Values of lattice parameter b and Fermi velocity across crystals of space group Pmm2 that contain carbon

Below are calculated lattice parameter b and Fermi velocity for 7 crystals of space group Pmm2 that contain carbon. The method throughout is PBEsol, and the code is SIESTA 5.4.2. Keep in mind that these calculations say nothing about whether every one of these crystals can actually be made. Some exist only on paper.

| crystal | b (Å) | mean Fermi velocity (×10⁵ m/s) |
|---|---|---|
| TaSiSnC | 3.04 | 3.82 |
| GeSn2C | 4.28 | 7.46 |
| GeSnPbC | 4.29 | 6.55 |
| VGeSnC | 3.75 | 3.69 |
| Si2GeC | 3.57 | 5.04 |
| TaGeSnC | 3.72 | 4.73 |
| TaNbC2 | 3.03 | 3.57 |

- If you sort by lattice parameter b, you will see the Fermi velocity climb along with it for most of the crystals, though not for every one.
- For VGeSnC and Si2GeC the rule breaks down. The lattice parameter b is 3.75 Å for VGeSnC and 3.57 Å for Si2GeC, while the Fermi velocity is 3.69 ×10⁵ m/s for VGeSnC and 5.04 ×10⁵ m/s for Si2GeC, so the Fermi velocity of VGeSnC is lower.
- Of all the entries, GeSn2C has the highest Fermi velocity, at 7.46 ×10⁵ m/s, and TaNbC2 has the lowest, at 3.57 ×10⁵ m/s.